Listed below are 17 crystals that contain cadmium with their band gap, volume per atom and density, as calculated with r2SCAN+D3(BJ) in GPAW.

```
crystal     structure  band gap (eV)  volume per atom (Å³)  density (g/cm³)
ZnCd          WC type            0.0                 17.50              8.4
CdAg        CsCl type            0.0                 18.25             10.0
ZnCdSeS          P3m1            1.2                 23.48              5.1
LiCd2Ge         F-43m            0.0                 18.89              6.7
CdSe        rock salt            0.0                 22.48              7.1
CdS          wurtzite            1.6                 24.97              4.8
AlCd2AuSe4      I-42m            0.7                 26.09              6.1
MgCdTe2          P3m1            1.9                 33.77              4.8
CdGeBr6            R3            1.7                 29.36              4.7
MgCdTe2           R3m            1.9                 33.74              4.8
ZnCdSe2           R3m            1.2                 25.15              5.5
HgCdTe2         P-4m2            0.4                 34.61              6.8
CdBr2            R-3m            3.4                 29.01              5.2
CdCl2        P4_2/nmc            3.3                 24.48              4.1
K2CdCl2F2      P4/mmm            4.1                 25.03              2.8
ZnCdTe2          P3m1            1.3                 30.99              5.8
Cd2TeSe          P3m1            0.7                 31.29              5.7
```

The table showed a tendency for crystals of larger band gap to have a lower density. An exception was CdBr2: its band gap of 3.4 eV was larger than the 1.7 eV of CdGeBr6, yet its density, 5.2 g/cm³, was higher than that of CdGeBr6, 4.7 g/cm³.

These calculations gave no evidence on whether all the crystals can be made, and some are known only on paper.